## Table of surface energy and mean nearest-neighbour distance for films that contain lead

This step of the workflow collects the surface energy and mean nearest-neighbour distance of 9 films that contain lead, each calculated with PET-OMAD-S using UPET.

```
crystal            crystal structure    film  surface energy (J/m²)  mean nearest-neighbour distance (Å)
Pb2Bi2Te5(010)                    Cm  12.7 Å                  0.136                               2.9987
Sn2Pb3Te4Se(100)                I4mm   8.9 Å                  0.288                               2.9736
SnPb4Te4Se(11-20)                R3m   9.1 Å                  0.294                               2.9653
Pb2SeS(100)                   P4/nmm   8.6 Å                  0.326                               2.7980
Pb5Se3S2(110)                   C2/m   4.1 Å                  0.462                               2.7011
PbSnS2(11-20)                   R-3m   6.3 Å                  0.612                               2.7329
Si2Ge3Sn6Pb(100)                  C2  19.9 Å                  0.806                               2.6443
GeSnPb3C3(11-20)                P3m1   7.9 Å                  0.876                               2.2572
TaPbSe2(11-20)                 P-6m2   7.0 Å                  0.893                               2.6266
```

- As a general tendency, the surface energy and the mean nearest-neighbour distance move in opposite directions: crystals whose surface energy is higher usually have a smaller mean nearest-neighbour distance.
- Pb5Se3S2(110) and PbSnS2(11-20) are one counterexample. The surface energy of PbSnS2(11-20) (0.612 J/m²) is higher than that of Pb5Se3S2(110) (0.462 J/m²), but the mean nearest-neighbour distance of PbSnS2(11-20) (2.7329 Å) is larger than that of Pb5Se3S2(110) (2.7011 Å).
- The two ends of the mean nearest-neighbour distance column are Pb2Bi2Te5(010), whose value of 2.9987 Å is the largest, and GeSnPb3C3(11-20), whose value of 2.2572 Å is the smallest.